Calculated net spin moment per atom, formation energy and volume per atom of crystals that contain titanium

This table shows the net spin moment per atom, formation energy and volume per atom of 7 crystals that contain titanium. None of the values is measured: all were calculated in VASP with PBEsol.

| crystal | net moment per atom (μB) | formation energy (eV/atom) | volume per atom (Å³) |
|---|---|---|---|
| TiVO4 (Pmc2_1) | 0.16 | -2.76 | 15.95 |
| Ti2CrAl12Mo (P4/mmm) | 0.10 | -0.32 | 14.97 |
| TiTa3Co8 (P3m1) | 0.18 | -0.28 | 12.06 |
| Ti3Co8W (R3m) | 0.00 | -0.25 | 11.65 |
| TiV2WO8 (P2) | 0.33 | -2.51 | 10.24 |
| TiV3O8 (Immm) | 0.25 | -2.62 | 9.83 |
| HfTiCr2N4 (P2/m) | 0.51 | -1.27 | 9.39 |

- Crystals with a larger net spin moment per atom tend to have a smaller volume per atom.
- The tendency is not without exceptions. Compare TiVO4 with Ti3Co8W: the net spin moment per atom of TiVO4, 0.16 μB, is larger than the 0.00 μB of Ti3Co8W, and yet the volume per atom of TiVO4, 15.95 Å³, is larger than that of Ti3Co8W, 11.65 Å³.
- Of all the crystals listed, HfTiCr2N4 has the largest net spin moment per atom, at 0.51 μB. The smallest net spin moment per atom belongs to Ti3Co8W, at 0.00 μB.